To get a feel for how such data can be read, we start from a table of 10 crystals that contain oxygen. Their formation energy and band gap were calculated with LDA in CP2K.

```
crystal            formation energy (eV/atom)  band gap (eV)
Ca5S4O (I4/mmm)                        −2.435          1.923
ZnGa2O4 (spinel)                       −2.056          2.589
FePbO2 (P4/mmm)                        −0.645          0.000
AlCd2AgO4 (I-42m)                      −1.566          0.000
ScCuSn2O6 (Amm2)                       −1.712          0.165
MgZnCd2O4 (R3m)                        −1.590          0.203
ZrTi2Pb3O9 (Pm)                        −2.629          1.934
Zn5CdS3O3 (P3m1)                       −1.102          0.000
ZnCdO2 (P-4m2)                         −1.337          0.000
TiO2 (P3_221)                          −3.172          3.400
```

As a rule of thumb for this table, a larger band gap mostly comes with a lower formation energy, even if not every pair of crystals follows it. We should not expect the rule to hold for every pair. For ZnGa2O4 and Ca5S4O, the band gap values are 2.589 eV and 1.923 eV, so ZnGa2O4 has the larger one, but the formation energy values are −2.056 eV/atom and −2.435 eV/atom, and the formation energy of ZnGa2O4 is higher.